**Values of band gap and lattice parameter b across crystals of space group Fddd that contain sulfur**

For this entry we calculated the band gap and lattice parameter b of 10 crystals of space group Fddd that contain sulfur, using PBEsol as implemented in VASP.

| crystal | band gap (eV) | b (Å) |
|---|---|---|
| Cs2TaAgS4 | 2.5 | 14.070 |
| Cs2NaTaS4 | 2.8 | 14.057 |
| Cs2LiVS4 | 1.6 | 13.634 |
| Rb2LiVS4 | 1.5 | 13.043 |
| K2VAgS4 | 1.3 | 12.834 |
| K2LiVS4 | 1.5 | 12.613 |
| Ag2SO4 | 1.1 | 11.319 |
| Rb2Pd3S4 | 1.2 | 10.720 |
| Na2SO4 | 5.1 | 9.789 |
| Li2SO4 | 6.1 | 9.231 |

We see no clear connection between the lattice parameter b and the band gap in these crystals. The 3 crystals that contain oxygen have a mean band gap of 4.1 eV. The others average 1.8 eV.